I run PBEsol calculations in the unnamed code for 12 point defects in crystals that contain tantalum, and the table shows the resulting change in volume per atom and distance to the site's neighbours.

| crystal | crystal structure | defect | change in volume (%) | mean distance to neighbours (Å) |
|---|---|---|---|---|
| Ta5B6 | Cmmm | 16.7% N | 2.882 | 2.13 |
| TiTaC2 | Pmmn | Hf-doped, cell of 32 atoms | 1.364 | 2.23 |
| TaIrO4 | Pmn2_1 | 12.5% Sb | 1.370 | 2.24 |
| TiTa2Nb2N5 | C2/m | 20% O | 0.927 | 2.29 |
| Ta2Ni | I4/mcm | 12.5% Co | −0.106 | 2.56 |
| Ta3NiSi4 | Pm | 12.5% As | 1.477 | 2.59 |
| TiTaSi4 | Amm2 | Ge-doped, cell of 30 atoms | 0.626 | 2.64 |
| TaSiAs | P4/nmm | 12.5% Zr | 1.220 | 2.72 |
| TiTaSi2 | P-6m2 | Mo-doped, cell of 36 atoms | −0.448 | 2.77 |
| Sr6TaO8 | Fm-3m | Pb-doped, cell of 30 atoms | 1.355 | 2.77 |
| Ta15W | Pm-3m | V-doped, cell of 32 atoms | −0.762 | 2.81 |
| Ta3Au | Pm-3n | Hf-doped, cell of 32 atoms | 0.504 | 3.03 |

I see a tendency for the change in volume per atom to be smaller in crystals whose distance to the site's neighbours is larger. Compare Pb-doped Sr6TaO8 with Ta2Ni with 12.5% Co. The distance to the site's neighbours is 2.77 Å for Pb-doped Sr6TaO8 and 2.56 Å for Ta2Ni with 12.5% Co. The change in volume per atom is 1.355 % and −0.106 %. So Pb-doped Sr6TaO8 has the larger distance to the site's neighbours and yet the larger change in volume per atom. The change in volume per atom ranges from −0.762 % for V-doped Ta15W up to 2.882 % for Ta5B6 with 16.7% N. Compare Ta2Ni with 12.5% Co and Ta3NiSi4 with 12.5% As. Their distance to the site's neighbours is nearly equal, 2.56 Å against 2.59 Å, yet the change in volume per atom is −0.106 % for the one and 1.477 % for the other.